## Calculated minimum direct gap and ionisation energy: sheets that contain bismuth

The following 6 sheets that contain bismuth are listed with their minimum direct gap and ionisation energy, as calculated in VASP with PBE+D4.

| crystal | form | minimum direct gap (eV) | ionisation energy (eV) |
|---|---|---|---|
| Bi2Te3 | 3 layers | 0.460 | 4.9 |
| Bi2Te2Se | 3 layers | 0.388 | 5.0 |
| Bi2Se2S | turned 180°, Se over Bi | 0.613 | 5.6 |
| Bi2Se3 | parallel, Se over Se | 0.790 | 5.7 |
| Bi2S3 | single layer | 1.488 | 6.4 |
| BiClO | 2 layers | 3.197 | 7.5 |

The ionisation energy of BiClO, 7.5 eV, is the highest in the table. That of Bi2Te3, 4.9 eV, is the lowest. The table shows a tendency toward a higher ionisation energy in crystals with a larger minimum direct gap. Bi2Te3 and Bi2Te2Se depart from this. The minimum direct gap of Bi2Te3 is larger (0.460 eV against 0.388 eV), but its ionisation energy is lower (4.9 eV against 5.0 eV).